This table covers 6 point defects in crystals that contain indium. Listed are distance to the site's neighbours and change in volume per atom, calculated at the PET-OMat-S level with UPET.

```
crystal     crystal structure                      defect  mean distance to neighbours (Å)  change in volume (%)
InN                  wurtzite  Cd-doped, cell of 36 atoms                            2.271                  0.28
InRh                CsCl type                      25% Ni                            2.791                 −1.42
Ga3In2Sb5                Imm2                      20% Ge                            2.527                 −4.72
Al2GaInSb4                 Cm                    12.5% Te                            2.867                  1.54
InSb                     Cmcm                    8.33% Ga                            3.254                 −1.47
InHgPSe                   R3m                    7.69% Ga                            2.451                 −0.99
```

No clear link between distance to the site's neighbours and change in volume per atom appears in these data. The largest distance to the site's neighbours in the table belongs to InSb with 8.33% Ga at 3.254 Å, the smallest to Cd-doped InN at 2.271 Å. Averaged over the 3 crystals that contain antimony, distance to the site's neighbours is 2.883 Å. Over the other crystals it is 2.504 Å.